Calculations with LDA in VASP 6.6.1 provided the lattice parameter c and Debye temperature of 6 crystals of space group P-4m2 that contain selenium, which are listed in the table below.

```json
[
  {"crystal": "CsKCdSe2", "c (Å)": 7.05, "elastic Debye temperature (K)": 150.17},
  {"crystal": "HgCdSe2", "c (Å)": 6.04, "elastic Debye temperature (K)": 163.27},
  {"crystal": "CsKMgSe2", "c (Å)": 7.09, "elastic Debye temperature (K)": 170.89},
  {"crystal": "Cd2TeSe", "c (Å)": 6.20, "elastic Debye temperature (K)": 173.01},
  {"crystal": "MgHgSe2", "c (Å)": 5.87, "elastic Debye temperature (K)": 177.79},
  {"crystal": "ZnCdSe2", "c (Å)": 5.86, "elastic Debye temperature (K)": 225.83}
]
```

With 225.83 K, the Debye temperature of ZnCdSe2 is the highest in the table. That of CsKCdSe2, 150.17 K, is the lowest. The lattice parameter c and the Debye temperature tend to move in opposite directions: where the lattice parameter c is larger, the Debye temperature is mostly lower. The comparison of CsKMgSe2 with CsKCdSe2 departs from the trend: the lattice parameter c is 7.09 Å for CsKMgSe2 and 7.05 Å for CsKCdSe2, but the Debye temperature is 170.89 K and 150.17 K, so CsKMgSe2 has the higher value. With a lattice parameter c of 5.87 Å for MgHgSe2 and 5.86 Å for ZnCdSe2, the two crystals are almost equal in this respect. Their Debye temperature, however, is 177.79 K and 225.83 K.